**Table of lattice parameter a, lattice parameter b and effective hole mass for crystals of space group Immm that contain nitrogen**

Values of lattice parameter a, lattice parameter b and effective hole mass are given for 12 crystals of space group Immm that contain nitrogen. They were obtained from PBEsol calculations run in VASP 6.6.1.

```json
[
  {"crystal": "Sc2AlN3", "a (Å)": 3.061, "b (Å)": 4.42, "hole mass (mₑ)": 0.394},
  {"crystal": "YSc2Ga2N5", "a (Å)": 3.153, "b (Å)": 4.57, "hole mass (mₑ)": 0.398},
  {"crystal": "YSc2Al2N5", "a (Å)": 3.104, "b (Å)": 4.51, "hole mass (mₑ)": 0.400},
  {"crystal": "Sc3Al2N5", "a (Å)": 3.034, "b (Å)": 4.39, "hole mass (mₑ)": 0.408},
  {"crystal": "Sc4Al3N7", "a (Å)": 3.022, "b (Å)": 4.37, "hole mass (mₑ)": 0.410},
  {"crystal": "YAl4N5", "a (Å)": 2.950, "b (Å)": 4.39, "hole mass (mₑ)": 0.450},
  {"crystal": "Sc4InN5", "a (Å)": 3.198, "b (Å)": 4.51, "hole mass (mₑ)": 0.459},
  {"crystal": "Sc5In2N7", "a (Å)": 3.212, "b (Å)": 4.53, "hole mass (mₑ)": 0.488},
  {"crystal": "Y4InN5", "a (Å)": 3.417, "b (Å)": 4.84, "hole mass (mₑ)": 0.488},
  {"crystal": "AlGa2N3", "a (Å)": 2.947, "b (Å)": 4.17, "hole mass (mₑ)": 0.584},
  {"crystal": "Al2GaN3", "a (Å)": 2.905, "b (Å)": 4.11, "hole mass (mₑ)": 0.713},
  {"crystal": "Al4InN5", "a (Å)": 2.940, "b (Å)": 4.22, "hole mass (mₑ)": 1.570}
]
```

- The table shows a broad positive relation between lattice parameter b and lattice parameter a: a larger lattice parameter b usually accompanies a larger lattice parameter a.
- A deviation: YSc2Ga2N5 has lattice parameter b 4.57 Å and lattice parameter a 3.153 Å, while Sc4InN5 has lattice parameter b 4.51 Å and lattice parameter a 3.198 Å. Although the lattice parameter b of YSc2Ga2N5 is larger, its lattice parameter a is smaller.
- No crystal in the table exceeds Y4InN5 in lattice parameter b (4.84 Å), and none falls below Al2GaN3 (4.11 Å).
- For the 8 members that contain aluminium, the mean lattice parameter b is 4.32 Å. For all other members it is 4.61 Å.